For 11 crystals that contain tungsten, the density, volume per atom and formation energy given below were obtained from r2SCAN calculations performed in the unnamed plane-wave code.

\begin{tabular}{lrrr}
\hline
crystal & density (g/cm³) & volume per atom (Å³) & formation energy (eV/atom) \\
\hline
HfW2 (cubic Laves) & 16.62 & 18.2 & -0.17 \\
IrRuWMo (Pmmm) & 16.15 & 14.7 & -0.13 \\
TaNb2W5 (I4/mmm) & 16.13 & 16.5 & -0.07 \\
Hf2WCN2 (P3m1) & 14.08 & 11.4 & -0.94 \\
W3Mo5 (Im-3m) & 13.60 & 15.7 & 0.00 \\
WMoN2 (Imm2) & 12.61 & 10.1 & -0.30 \\
ZrNbW2N2 (Amm2) & 11.86 & 13.5 & -0.61 \\
VWB4 (Pmmm) & 9.30 & 8.3 & -0.42 \\
ZrAlWC (P6\_3mc) & 8.74 & 14.9 & -0.43 \\
CrW3O12 (Pmm2) & 6.09 & 13.6 & -2.08 \\
CrW2O9 (Cmmm) & 5.51 & 14.2 & -1.90 \\
\hline
\end{tabular}

The formation energy of W3Mo5, 0.00 eV/atom, is the highest formation energy in the set. At the other end lies CrW3O12, with -2.08 eV/atom. For the majority of entries, a higher density is accompanied by a higher formation energy. HfW2 and W3Mo5 run counter to this trend. The density is 16.62 g/cm³ for HfW2 and 13.60 g/cm³ for W3Mo5, whereas the formation energy is -0.17 eV/atom and 0.00 eV/atom, so that the formation energy of HfW2 is lower despite its higher density. Separating the 3 crystals that contain molybdenum from the others gives mean formation energy values of -0.14 eV/atom and -0.83 eV/atom, respectively.